Bulk modulus, estimated Vickers hardness and density for a set of crystals of three elements

Calculated bulk modulus, estimated Vickers hardness and density are tabulated for 9 crystals of three elements. Calculations were done with PBE in Quantum ESPRESSO.

```
crystal   structure  bulk modulus (GPa)  estimated Vickers hardness (GPa)  density (g/cm³)
AlGa2N3        P3m1               179.8                                16            5.055
AlIn3N4        P3m1               135.4                                 9            6.072
AlGa2P3       I-4m2                78.8                                 8            3.442
Ga3InP4       P-43m                71.5                                 7            4.188
AlGa2As3      I-4m2                63.6                                 6            4.574
In3SbP2       I-4m2                50.2                                 4            4.956
AlGa2Sb3      I-4m2                46.7                                 4            4.911
Al3InSb4      P-43m                46.3                                 4            4.493
InAlSb2       P-4m2                42.7                                 4            4.843
```

Where the estimated Vickers hardness is higher, the bulk modulus is usually higher as well. The 4 crystals that contain antimony have a mean estimated Vickers hardness of 4 GPa, the others a mean of 9 GPa.